# Gap between filled and empty levels and maximum shift of a host atom of point defects in crystals that contain iodine

Below you will find 12 point defects in crystals that contain iodine, each with its gap between filled and empty levels and maximum shift of a host atom as calculated in VASP with rev-vdW-DF2.

| crystal | crystal structure | defect | gap between filled and empty levels (eV) | max. shift of a host atom (Å) |
|---|---|---|---|---|
| SbSI | Pnma | S vacancy, cell of 23 atoms | 1.37 | 0.46 |
| BiSI | Pnma | S interstitial, cell of 25 atoms | 1.08 | 0.74 |
| SnICl | Pnma | Sn vacancy, cell of 23 atoms | 0.65 | 0.88 |
| Mg3ICl5 | P31m | Mg-on-Cl antisite (site 1 of 2), cell of 27 atoms | 0.42 | 0.47 |
| NiIBr | R3m | I-on-Br antisite, cell of 24 atoms | 0.11 | 0.06 |
| Ge3I4Br2 | P-3m1 | I vacancy (site 2 of 2), cell of 35 atoms | 0.08 | 0.25 |
| PbI2 | CdI2 type | I vacancy, −3% biaxial strain in the (0001) plane, cell of 26 atoms | 0.06 | 0.27 |
| NiI2 | R-3m | I interstitial, cell of 25 atoms | 0.00 | 0.39 |
| MoAsI | P6_3mc | I-on-Mo antisite, cell of 24 atoms | 0.00 | 0.98 |
| BiI | C2/m | I vacancy (site 2 of 2), cell of 23 atoms | 0.00 | 0.37 |
| GeIBr | P3m1 | I-on-Ge antisite, cell of 27 atoms | 0.00 | 0.47 |
| TaI2Cl2 | Immm | Cu interstitial, cell of 31 atoms | 0.00 | 0.18 |

If you sort the crystals by maximum shift of a host atom, the gap between filled and empty levels jumps around without any clear trend.